**Computed density of states near the Fermi level, density, formation energy and mean nearest-neighbour distance for crystals of space group R3m**

We calculated the density of states near the Fermi level, density, formation energy and mean nearest-neighbour distance of 10 crystals of space group R3m with PBE, using VASP 6.6.1, and collected the results in this table.

```
crystal,DOS within 0.2 eV of the Fermi level (states/eV per atom),density (g/cm³),formation energy (eV/atom),mean nearest-neighbour distance (Å)
V3CrO6,0.5,2.7,-1.922,1.7516
MnFeAs2O6,0.2,4.5,-1.270,1.8661
ScIn3Pt2,0.5,9.6,-0.655,2.7714
Cd3Pt2Sn,0.5,10.4,-0.316,2.7641
FeAuSe2,1.1,7.1,0.015,2.4240
TaNbMnMo3,1.1,10.5,0.028,2.7300
InAgSn,0.4,7.8,0.062,2.9986
AgPtIr3,1.2,19.2,0.174,2.7259
HgSiSb2,0.3,6.1,0.231,2.6720
Mo4Ge3Sn,0.7,8.3,0.341,2.5630
```

On the whole, a higher density goes along with a higher density of states near the Fermi level in this table. Compare Cd3Pt2Sn with FeAuSe2. Although the density of Cd3Pt2Sn is higher (10.4 g/cm³ against 7.1 g/cm³), its density of states near the Fermi level is lower, at 0.5 states/eV per atom against 1.1 states/eV per atom. For the 3 crystals that contain platinum, the mean density comes to 13.1 g/cm³. The remaining crystals average 6.7 g/cm³.